# Calculated maximum shift of a host atom, outward shift of the neighbours and defect formation energy of point defects in crystals that contain tin

Collected here are the maximum shift of a host atom, outward shift of the neighbours and defect formation energy of 16 point defects in crystals that contain tin. None of the values is taken from experiment, since each was obtained in an r2SCAN+D3(BJ) calculation with VASP.

```
crystal      crystal structure                                                defect  max. shift of a host atom (Å)  mean outward shift of neighbours (Å)  defect formation energy (eV)
Pt2SnSe6                 P-3m1                   Sn-on-Pt antisite, cell of 36 atoms                          0.185                                   0.2                        -0.047
SnTe2                CdI2 type                   Sn-on-Te antisite, cell of 27 atoms                          0.109                                  -0.1                         0.839
TaSnSe4                   P2/m  Se vacancy (next to 2 Sn and 1 Ta), cell of 23 atoms                          0.508                                   0.1                         1.114
PtSnSe2S2                 P3m1    Sn-on-Se antisite (next to 3 Pt), cell of 24 atoms                          0.177                                   0.0                         1.155
TiSnSeS3                  P3m1                          Se vacancy, cell of 23 atoms                          0.647                                   0.0                         1.508
Sn2TeSe2S                   Pm                           S vacancy, cell of 23 atoms                          0.281                                   0.3                         1.746
Hf2Sn2Se5S3                 Pm            Se vacancy (site 4 of 5), cell of 23 atoms                          0.407                                   0.1                         2.123
MgSn3O4                   Pmm2            Sn vacancy (site 1 of 2), cell of 31 atoms                          0.254                                   0.1                         3.018
Sn4Se7S                     Pm            Sn vacancy (site 1 of 4), cell of 23 atoms                          2.130                                  -0.4                         3.049
SnSe2                CdI2 type                   Sn-on-Se antisite, cell of 27 atoms                          0.212                                  -0.1                         3.618
ZrSnSe4                  P-3m1           Se vacancy (next to 3 Zr), cell of 23 atoms                          0.072                                   0.1                         3.791
HfSnSe4                  P-3m1           Se vacancy (next to 3 Hf), cell of 23 atoms                          0.077                                   0.1                         4.231
HfSnSeS3                  P3m1             S vacancy (site 2 of 3), cell of 23 atoms                          0.069                                   0.1                         4.614
Hf2SnS6                  P-3m1             S vacancy (site 1 of 3), cell of 35 atoms                          0.069                                   0.1                         4.660
Pt2SnSe3S3                P3m1            Pt vacancy (next to 6 S), cell of 35 atoms                          0.466                                   0.1                         5.043
Mo3SnS8                  P-6m2            Mo vacancy (site 2 of 2), cell of 35 atoms                          0.335                                   0.1                         6.109
```

In the present set, the defect formation energy varies without any clear dependence on the maximum shift of a host atom. Each defect is taken as neutral, and its energy is counted for atoms exchanged with the pure elements.